## Work function, mean nearest-neighbour distance and surface energy for films with (100) faces that contain antimony, as calculated

Here we collect 14 films with (100) faces that contain antimony together with their work function, mean nearest-neighbour distance and surface energy. Every value was calculated with PBEsol, using the unnamed code.

\begin{tabular}{lrrrrr}
\hline
crystal & crystal structure & film & work function (eV) & mean nearest-neighbour distance (Å) & surface energy (J/m²) \\
\hline
Cu3SbSe4(100) & I-42m & 8.4 Å & 5.0 & 2.37 & 0.62 \\
Cu3SbTe4(100) & I-42m & 9.0 Å & 4.9 & 2.54 & 0.53 \\
AlSb(100) & Cmcm & 5.5 Å & 4.8 & 2.70 & 0.41 \\
Ga5SbAs2P2(100) & Imm2 & 6.0 Å & 4.7 & 2.42 & 0.74 \\
InSb(100) & I-4m2 & 11.6 Å & 4.5 & 3.02 & 0.33 \\
In3SbTe2(100) & Immm & 8.6 Å & 4.5 & 2.91 & 0.43 \\
AuSn2Sb2(100) & Aea2 & 6.6 Å & 4.3 & 2.74 & 0.39 \\
SrCu2Sb2(100) & P4/nmm & 6.8 Å & 4.1 & 2.72 & 0.70 \\
PaSb2(100) & P4/nmm & 10.7 Å & 4.1 & 3.04 & 1.20 \\
ThSb2(100) & P4/nmm & 10.9 Å & 4.1 & 3.08 & 1.17 \\
YScSb(100) & P4/nmm & 10.7 Å & 3.5 & 3.02 & 1.31 \\
LaScSb(100) & I4/mmm & 9.0 Å & 3.3 & 3.09 & 1.09 \\
Sr2Ca2BiSbO(100) & I4mm & 11.9 Å & 3.2 & 2.72 & 0.94 \\
K5Ba2Sb3(100) & I4/mmm & 8.7 Å & 2.5 & 3.49 & 0.35 \\
\hline
\end{tabular}

Of all the crystals in the table, Cu3SbSe4(100) has the largest work function, 5.0 eV, and K5Ba2Sb3(100) the smallest, 2.5 eV. Crystals with a larger mean nearest-neighbour distance mostly have a smaller work function.

InSb(100) and Sr2Ca2BiSbO(100) go against this. Although InSb(100) has the larger mean nearest-neighbour distance of the two (3.02 Å and 2.72 Å), its work function of 4.5 eV is larger than the 3.2 eV of Sr2Ca2BiSbO(100). The same kind of exception appears with In3SbTe2(100) and SrCu2Sb2(100). Here In3SbTe2(100) is the one with the larger mean nearest-neighbour distance, 2.91 Å as opposed to 2.72 Å, yet the work function of In3SbTe2(100), 4.5 eV, is larger than the 4.1 eV found for SrCu2Sb2(100). Splitting the table in two, we find a mean work function of 4.7 eV for the 3 crystals that contain copper and of 4.0 eV for the rest.